### Mean nearest-neighbour distance, maximum atomic spin moment and formation energy for a set of crystals of four elements

We calculate the mean nearest-neighbour distance, maximum atomic spin moment and formation energy of 10 crystals of four elements. We use PBE and run the calculations in the unnamed plane-wave code. The table below shows the results. The mean atomic mass is not a calculated result. It follows from the formula alone.

| crystal | structure | mean atomic mass (u) | mean nearest-neighbour distance (Å) | max. spin moment of an atom (μB) | formation energy (eV/atom) |
|---|---|---|---|---|---|
| Gd2AlGaO6 | R-3 | 50.7 | 1.996 | 6.80 | -2.912 |
| CoNi5CuPt | I2_12_12_1 | 76.4 | 2.494 | 1.85 | -0.007 |
| Sr2TiRuO6 | I4/m | 42.0 | 2.107 | 1.06 | -2.479 |
| Ba2CoMoO6 | Fm-3m | 52.6 | 2.148 | 2.54 | -2.203 |
| Fe2NiPdPt2 | P1 | 111.2 | 2.598 | 3.05 | -0.132 |
| ZrMn2WO8 | Amm2 | 42.7 | 1.837 | 3.00 | -2.075 |
| La3GdPt4Bi4 | P-43m | 182.5 | 2.979 | 6.96 | -1.030 |
| EuCdTeS | R3m | 106.0 | 2.912 | 6.73 | -1.104 |
| Co3RuSiGe | Pm | 63.1 | 2.359 | 0.63 | -0.240 |
| CaLaRu2O6 | Fm-3m | 47.7 | 2.138 | 0.79 | -1.820 |

The formation energy of CoNi5CuPt is -0.007 eV/atom. This is the highest value here. The lowest value belongs to Gd2AlGaO6, at -2.912 eV/atom. The table shows a trend. The mean atomic mass is usually higher in crystals whose formation energy is higher.

An exception is CoNi5CuPt against La3GdPt4Bi4. Its formation energy is higher (-0.007 eV/atom against -1.030 eV/atom), yet its mean atomic mass is lower (76.4 u against 182.5 u). The mean formation energy is -2.298 eV/atom for the 5 crystals that contain oxygen and -0.503 eV/atom for all others.

These calculations do not show whether all of these crystals can be made. Some of them exist only on paper.